I ran PET-OMAD-S calculations in UPET 0.3.1 for 10 films with (10-10) faces, and the table collects the resulting mean nearest-neighbour distance and surface energy.

```
crystal,crystal structure,film,mean nearest-neighbour distance (Å),surface energy (J/m²)
Ti2VCN2(10-10),P-3m1,5.2 Å,1.923,3.048
YSc2N3(10-10),P-3m1,8.5 Å,2.092,3.006
Ta2NbN3(10-10),P-62m,17.7 Å,2.170,3.144
AlP(10-10),wurtzite,6.7 Å,2.301,0.881
RhTe2(10-10),CdI2 type,6.8 Å,2.593,0.648
CuPtSn2(10-10),P-3m1,3.5 Å,2.605,0.940
GaSb(10-10),wurtzite,7.6 Å,2.606,0.450
Zn(10-10),hcp,9.2 Å,2.617,0.699
AuPdSn2(10-10),P-3m1,3.7 Å,2.675,0.776
Na2AgSn(10-10),P6_3/mmc,12.6 Å,2.931,0.616
```

I see a general tendency for the surface energy to be lower when the mean nearest-neighbour distance is larger. It is a tendency, not a law. The rule does not hold for AuPdSn2(10-10) compared with RhTe2(10-10). Its mean nearest-neighbour distance is larger (2.675 Å versus 2.593 Å), but its surface energy is higher (0.776 J/m² versus 0.648 J/m²). The surface energies range from 0.450 J/m² for GaSb(10-10) up to 3.144 J/m² for Ta2NbN3(10-10). The 3 crystals that contain nitrogen have a mean surface energy of 3.066 J/m², the others one of 0.716 J/m².